The band gaps of 8 crystals of space group Pmm2 that contain arsenic were calculated with revPBE. The program was GPAW 26.7.0. The results are in the table. All structures were first relaxed. This was done with PBE. Unlike the other values, the mean atomic mass follows directly from the formula.

| crystal | mean atomic mass (u) | band gap (eV) |
|---|---|---|
| Al4As3P | 45 | 1.42 |
| AlGaAsN | 46 | 0.00 |
| AlInAsP | 62 | 0.97 |
| Ga4As3P | 67 | 0.58 |
| Ga3InAs3P | 72 | 0.31 |
| Ni4BiAs3 | 84 | 0.00 |
| Ga3InSbAs3 | 84 | 0.00 |
| In4As3P | 89 | 0.00 |

The mean atomic mass and the band gap mostly move in opposite ways. A crystal with a higher mean atomic mass usually has a smaller band gap. Ga3InAs3P has a higher mean atomic mass than AlGaAsN (72 u against 46 u). Yet its band gap is larger: 0.31 eV against 0.00 eV. The mean band gap is 0.66 eV for the 5 crystals that contain phosphorus. For the others it is 0.00 eV. Going down the group in Al4As3P 1.42 eV, Ga4As3P 0.58 eV, In4As3P 0.00 eV, the band gap falls step by step.